**Young's modulus and density computed for a set of crystals of four elements**

The Young's modulus and density given here for 10 crystals of four elements are results of rVV10 calculations run in the unnamed plane-wave code.

<table>
<tr><th>crystal</th><th>structure</th><th>Young's modulus (GPa)</th><th>density (g/cm³)</th></tr>
<tr><td>Hg3Bi2S2Cl8</td><td>C2/m</td><td>28</td><td>5.53</td></tr>
<tr><td>ThCa2HfBr12</td><td>Pmm2</td><td>31</td><td>5.24</td></tr>
<tr><td>ZrTaSn2Se8</td><td>P2/m</td><td>43</td><td>5.96</td></tr>
<tr><td>TiSnSe2S2</td><td>P3m1</td><td>50</td><td>4.61</td></tr>
<tr><td>PbAs2Te2S2</td><td>R-3m</td><td>59</td><td>5.95</td></tr>
<tr><td>WMoTeS3</td><td>P2_1/m</td><td>78</td><td>6.72</td></tr>
<tr><td>La2MnCdO6</td><td>R-3</td><td>98</td><td>6.73</td></tr>
<tr><td>ZnAl2SiAs4</td><td>I-42m</td><td>100</td><td>4.00</td></tr>
<tr><td>Pt4SeS3O4</td><td>P3m1</td><td>116</td><td>9.35</td></tr>
<tr><td>AlGa2B2N5</td><td>Imm2</td><td>353</td><td>4.70</td></tr>
</table>

The values of density span from 9.35 g/cm³ for Pt4SeS3O4 down to 4.00 g/cm³ for ZnAl2SiAs4. No clear trend links the density to the Young's modulus here.